## Calculated minimum direct gaps of crystals of two elements

Table 1 gives calculated values of minimum direct gaps for 9 crystals of two elements. The calculations used PBE0@PBE and were run in GPAW 26.7.0. All calculations start from structures that had been relaxed with PBE+D3(BJ). The column of mean atomic masses is derived from the formulas, not from the calculations.

```
crystal        mean atomic mass (u)  minimum direct gap (eV)
BeF2 (Ibam)                    15.7                     11.3
BeCl2 (Ibam)                   26.6                      8.9
GeF2 (Pnma)                    36.9                      6.3
ZrCl4 (P2/c)                   46.6                      6.0
GeP (C2/m)                     51.8                      1.3
BeBr2 (Ibam)                   56.3                      7.4
SnO (Pmn2_1)                   67.4                      3.2
BeI2 (Ibam)                    87.6                      5.6
HgSe (P3_221)                 139.8                      1.7
```

Across the table, the minimum direct gap is largest for BeF2 and smallest for GeP. The two values are 11.3 eV and 1.3 eV. The data show a tendency for the minimum direct gap and the mean atomic mass to move in opposite directions. A crystal with a larger minimum direct gap mostly has a lower mean atomic mass. The trend does not hold for BeI2 relative to GeP. The minimum direct gap is larger for BeI2 (5.6 eV) than for GeP (1.3 eV). The mean atomic mass of BeI2 (87.6 u) is nonetheless higher than that of GeP (51.8 u). A mean minimum direct gap of 8.3 eV is found for the 4 crystals that contain beryllium. The other crystals give a mean of 3.7 eV. In the series BeF2 11.3 eV, BeCl2 8.9 eV, BeBr2 7.4 eV, BeI2 5.6 eV, one element moves down a group while the rest stays fixed. The minimum direct gap falls at every step.